Listed below are 19 films that contain oxygen together with their ionisation energy, electron affinity and band gap. All values were calculated with LDA using GPAW.

| crystal | crystal structure | film | ionisation energy (eV) | electron affinity (eV) | band gap (eV) |
|---|---|---|---|---|---|
| NbAlO4(010) | Cmmm | 12.9 Å | 7.34 | 5.81 | 1.532 |
| CdO(110) | zinc blende | 10.6 Å | 6.05 | 5.69 | 0.361 |
| SnSiO4(100) | P-42_1m | 4.4 Å | 8.22 | 5.55 | 2.677 |
| TiO2(001) | I4_1/amd | 9.5 Å | 6.50 | 5.05 | 1.448 |
| MgZn2CdO4(11-20) | P3m1 | 8.2 Å | 6.10 | 4.80 | 1.300 |
| InHO2(100) | Pmn2_1 | 4.9 Å | 6.35 | 4.79 | 1.556 |
| MgGeO3(11-20) | R-3 | 9.8 Å | 7.26 | 4.56 | 2.698 |
| TiSnO4(100) | I-4m2 | 5.7 Å | 6.68 | 4.50 | 2.175 |
| Ag6SeO2(111) | – | 8 Å, Se at the surface | 5.45 | 4.49 | 0.962 |
| ScTaO4(001) | P2/c | 5.1 Å | 7.10 | 4.29 | 2.813 |
| MgZnO2(11-20) | R-3m | 7.4 Å | 4.95 | 3.97 | 0.978 |
| KNO3(010) | Pnma | 7.9 Å | 6.36 | 3.96 | 2.395 |
| HfTiO4(100) | I-4m2 | 3.9 Å | 7.49 | 3.78 | 3.709 |
| MgSnO3(0001) | R-3 | 9.3 Å | 6.31 | 3.16 | 3.156 |
| ZrO2(100) | P4_2/nmc | 7.1 Å | 6.10 | 2.63 | 3.472 |
| CaZrO3(11-20) | P3m1 | 3.5 Å | 5.81 | 2.17 | 3.648 |
| MgO(001) | – | 8 Å, O at the surface | 5.53 | 1.79 | 3.739 |
| NaLaO2(11-20) | R-3m | 7.2 Å | 3.96 | 1.51 | 2.452 |
| BaCO3(001) | Pnma | 8.9 Å | 4.37 | 0.75 | 3.619 |

The largest electron affinity in the table is found for NbAlO4(010) (5.81 eV), the smallest for BaCO3(001) (0.75 eV). When the crystals are compared by band gap, those with the larger values are mostly found to have a smaller electron affinity.

An exception is found for SnSiO4(100) and MgZnO2(11-20): the band gap of SnSiO4(100) is larger (2.677 eV against 0.978 eV), yet its electron affinity is larger (5.55 eV against 3.97 eV). Another exception is given by HfTiO4(100) and NaLaO2(11-20). The larger band gap is found for HfTiO4(100) (3.709 eV against 2.452 eV), but its electron affinity of 3.78 eV is larger than the 1.51 eV of NaLaO2(11-20).